**Log entry: gap between filled and empty levels and maximum atomic spin moment of point defects in crystals that contain oxygen**

This entry collects gap between filled and empty levels and maximum atomic spin moment of 11 point defects in crystals that contain oxygen. We calculated everything with PBE, using CP2K. All geometries had been relaxed with LDA before this step.

| crystal | crystal structure | defect | gap between filled and empty levels (eV) | max. spin moment of an atom (μB) |
|---|---|---|---|---|
| Mg2TiGeO6 | R3 | Mg vacancy (site 1 of 2), cell of 39 atoms | 0.00 | 0.248 |
| CaHf2O5 | Cmcm | H-doped, cell of 32 atoms | 0.30 | 0.251 |
| Mg3ZnO4 | R-3m | Zn vacancy, cell of 31 atoms | 0.00 | 0.261 |
| Mg3Zn2O5 | C2/m | Cu-doped, cell of 30 atoms | 1.08 | 0.699 |
| Al3GaO6 | R3 | Sn-doped, cell of 40 atoms | 0.15 | 0.735 |
| Ta2O5 | Cmmm | 10% N | 1.08 | 0.737 |
| MgZnO2 | P3m1 | Cu-doped, cell of 36 atoms | 1.11 | 0.744 |
| Rb3TaO8 | I-42m | N-doped, cell of 24 atoms | 1.64 | 0.745 |
| Sc2AlInO6 | R3 | Ti-doped, cell of 40 atoms | 0.00 | 0.755 |
| WO3 | P-42_1m | O interstitial, cell of 33 atoms | 0.63 | 1.837 |
| Mn2MoSnO7 | Cm | O vacancy (site 1 of 5), cell of 32 atoms | 0.00 | 4.492 |

We see no clear connection between gap between filled and empty levels and maximum atomic spin moment for these crystals.